I ran rev-vdW-DF2 calculations in VASP for 6 crystals of space group C2/m, and the table gives the resulting effective hole mass and band gap. Before these runs, the structures had already been relaxed with PBE+D3(BJ). The mean atomic mass was not a result of the calculations but followed from the formula.

```
crystal,hole mass (mₑ),band gap (eV),mean atomic mass (u)
Li2As3,0.5,0.500,47.7
Li2P3,0.8,0.798,21.4
MoSeS,0.8,0.714,69.0
AlAgCl4,3.0,2.846,46.1
WTeS,1.0,0.690,114.5
InS,0.3,0.668,73.4
```

There was a general tendency for a larger band gap to go with a larger effective hole mass. This did not hold for Li2P3 compared with WTeS. With a larger band gap of 0.798 eV against 0.690 eV, Li2P3 still had a smaller effective hole mass, 0.8 mₑ against 1.0 mₑ. In terms of effective hole mass, AlAgCl4 was at the top with 3.0 mₑ and InS at the bottom with 0.3 mₑ.